The table covers 6 films that contain tellurium. For each one it lists the ionisation energy, band gap and electron affinity, as calculated in VASP 6.6.1 with BEEF-vdW. The structures used here had already been relaxed with another method, HSE06.

| crystal | crystal structure | film | ionisation energy (eV) | band gap (eV) | electron affinity (eV) |
|---|---|---|---|---|---|
| Sr5TeSe4(001) | I4/m | 6.3 Å | 4.85 | 2.420 | 2.4 |
| SnPb4TeSe4(010) | R3m | 8.7 Å | 4.73 | 0.943 | 3.8 |
| Zn4CdTe4Se(100) | Imm2 | 8.6 Å | 5.57 | 1.659 | 3.9 |
| Mg2Cd3Te3Se2(010) | Cm | 6.7 Å | 5.75 | 1.833 | 3.9 |
| LaBiTeO2(100) | I4mm | 6.1 Å | 4.67 | 0.223 | 4.4 |
| Pb2TeSe(010) | C2/m | 11.1 Å | 4.75 | 0.292 | 4.5 |

The ionisation energy runs from 4.67 eV for LaBiTeO2(100) up to 5.75 eV for Mg2Cd3Te3Se2(010). You will see that band gap and ionisation energy tend to rise together: where the band gap is larger, the ionisation energy is mostly higher as well. A counterexample is Sr5TeSe4(001), which has a larger band gap than Zn4CdTe4Se(100) (2.420 eV against 1.659 eV) and still an ionisation energy that is lower (4.85 eV against 5.57 eV).